**Table of shear modulus, Debye temperature and density for crystals that contain carbon**

Using UPET with PET-MAD-S 1.6, shear modulus, Debye temperature and density were computed for 9 crystals that contain carbon, and these values make up the table below.

```
crystal	shear modulus (GPa)	elastic Debye temperature (K)	density (g/cm³)
TaNbC2 (Imm2)	89.74	428.01	10.6
TiSiC2 (P-4m2)	81.91	704.72	3.6
Zr3CN2 (P-3m1)	148.35	655.80	7.0
TaC (NiAs type)	186.46	534.30	13.7
SiCN2 (Pmn2_1)	156.32	1112.63	3.2
Si9GeC4 (Cm)	90.92	732.61	3.2
Zr4TiC5 (C2/m)	159.26	714.12	6.2
MgBe7C4 (P-43m)	136.44	1239.78	2.5
NbC (zinc blende)	66.95	456.25	6.2
```

Next, set density against Debye temperature. On the whole, the crystals with a higher density are those with a lower Debye temperature. Zr3CN2 runs against this trend. Its density is higher than that of NbC (7.0 g/cm³ against 6.2 g/cm³), yet its Debye temperature is higher (655.80 K against 456.25 K). The 3 crystals that contain silicon have a mean density of 3.3 g/cm³. The others average 7.7 g/cm³. The density ranges from 2.5 g/cm³ for MgBe7C4 up to 13.7 g/cm³ for TaC.